Calculated maximum atomic spin moment and shear modulus of 8 crystals of three elements (r2SCAN, the unnamed code).

```
crystal,max. spin moment of an atom (μB),shear modulus (GPa)
VCrB4 (Pmma),2.1,226
V2AlFe3 (P4/mmm),1.9,121
Al2Ni5Pt (I4/mmm),0.4,103
FeCo2Ge (Heusler),3.1,102
TiCo2Sn (Heusler),1.3,92
Cr2Pd3Pt3 (Fmmm),3.3,79
CrPd3Pt (Cm),3.4,53
MgFeF4 (Cmmm),3.4,37
```

The highest shear modulus belongs to VCrB4, at 226 GPa. The lowest shear modulus belongs to MgFeF4, at 37 GPa. Where the maximum atomic spin moment is larger, the shear modulus is mostly lower. The trend does not hold for VCrB4 and Al2Ni5Pt. VCrB4 has the larger maximum atomic spin moment, 2.1 μB against 0.4 μB, but its shear modulus is higher, 226 GPa against 103 GPa.